# Calculated defect formation energy and outward shift of the neighbours for point defects in crystals that contain tantalum

We calculated the defect formation energy and outward shift of the neighbours of 8 point defects in crystals that contain tantalum. The method was PET-OMat-S. The program was UPET 0.3.1. The results are collected in the table below.

| crystal | crystal structure | defect | defect formation energy (eV) | mean outward shift of neighbours (Å) |
|---|---|---|---|---|
| Ta3NbSi4C8 | I-4m2 | Si-on-Ta antisite (site 2 of 2), cell of 32 atoms | -0.7 | -0.149 |
| Ta2Si3C5 | R3m | Si vacancy (site 1 of 3), cell of 39 atoms | 4.2 | 0.221 |
| YTaO4 | P2/c | Y vacancy, cell of 23 atoms | 14.1 | 0.158 |
| TaWMoP3 | P3m1 | Ta-on-Mo antisite, cell of 24 atoms | -0.4 | 0.023 |
| Ta3NbC4 | Pm-3m | Ta vacancy, cell of 31 atoms | 3.8 | 0.011 |
| Ta6GaPb | Pm-3 | Pb vacancy, cell of 31 atoms | 2.0 | -0.118 |
| Ta3Al5 | Pmmm | Al vacancy (site 3 of 4), cell of 31 atoms | 1.4 | -0.027 |
| TaSi3C4 | P3m1 | C vacancy (site 1 of 4), cell of 31 atoms | 0.7 | -0.122 |

There is a tendency in the table. Crystals with a higher defect formation energy generally show a larger outward shift of the neighbours. It holds for most crystals, but not necessarily for all. Take the Pb vacancy in Ta6GaPb and the Ta-on-Mo antisite in TaWMoP3 as a counterexample. Their defect formation energy values are 2.0 eV and -0.4 eV. Their outward shift of the neighbours values are -0.118 Å and 0.023 Å. So the Pb vacancy in Ta6GaPb has the higher defect formation energy, but its outward shift of the neighbours is smaller. The outward shift of the neighbours is largest for the Si vacancy in Ta2Si3C5. Its value is 0.221 Å. The outward shift of the neighbours is smallest for the Si-on-Ta antisite in Ta3NbSi4C8. Its value is -0.149 Å. Two points about the defects. They carry no charge. Their energies are for atoms exchanged with the pure elements.